### The density of states near the Fermi level, density, Fermi velocity and volume per atom of crystals that contain palladium from calculation

The table below gives the density of states near the Fermi level, density, Fermi velocity and volume per atom for 10 crystals that contain palladium, all of them calculated with optB88-vdW in CP2K 2026.2.

```
crystal    structure  DOS within 0.2 eV of the Fermi level (states/eV per atom)  density (g/cm³)  mean Fermi velocity (×10⁵ m/s)  volume per atom (Å³)
TiPd            Pmma                                                      1.176             8.17                             2.9                15.678
VPd2            Immm                                                      0.880            10.09                             3.8                14.465
YPd2Sn       Heusler                                                      0.533             8.76                             5.2                19.935
ScPd3     Cu3Au type                                                      0.711             9.42                             3.6                16.047
PdPt2         I4/mmm                                                      2.007            17.51                             3.2                15.697
TaPd3         I4/mmm                                                      0.382            13.37                             5.1                15.529
CaCdPd2      Heusler                                                      0.438             7.82                             7.1                19.385
PdGe     zinc blende                                                      0.490             6.53                             8.7                22.771
NbPd2           Immm                                                      0.630            10.64                             5.4                15.903
Zn2NiPd         Pmmm                                                      0.285             9.17                             7.9                13.388
```

I find the highest Fermi velocity for PdGe (8.7 ×10⁵ m/s) and the lowest Fermi velocity for TiPd (2.9 ×10⁵ m/s). Crystals with a higher density of states near the Fermi level tend to have a lower Fermi velocity, although the trend is not strict. An exception is PdGe: its density of states near the Fermi level of 0.490 states/eV per atom is higher than that of TaPd3 (0.382 states/eV per atom), but its Fermi velocity is higher, 8.7 ×10⁵ m/s compared with 5.1 ×10⁵ m/s.